Computed mean nearest-neighbour distance and density of crystals that contain tantalum

The following data cover 8 crystals that contain tantalum. For each, the table gives the mean nearest-neighbour distance and density, calculated with LDA in ABINIT.

| crystal | structure | mean nearest-neighbour distance (Å) | density (g/cm³) |
|---|---|---|---|
| NaTaO3 | P4/mbm | 2.06 | 7.33 |
| Ta2NbN3 | P-6m2 | 2.19 | 13.22 |
| ZrTaC2 | R-3m | 2.24 | 10.67 |
| TaAs | I4_1md | 2.57 | 12.79 |
| TaAlPt | half-Heusler | 2.58 | 12.63 |
| TaInPt | half-Heusler | 2.66 | 14.09 |
| TaRuBi | half-Heusler | 2.68 | 13.75 |
| Ta3Sn | Pm-3n | 2.68 | 15.52 |

The mean nearest-neighbour distance and the density tend to go together here. Where the mean nearest-neighbour distance is larger, the density is mostly higher as well. TaAlPt and Ta2NbN3 show an exception. The mean nearest-neighbour distance is larger for TaAlPt (2.58 Å, against 2.19 Å for Ta2NbN3), yet the density of TaAlPt is lower: 12.63 g/cm³ against 13.22 g/cm³. The density ranges from 7.33 g/cm³ for NaTaO3 to 15.52 g/cm³ for Ta3Sn.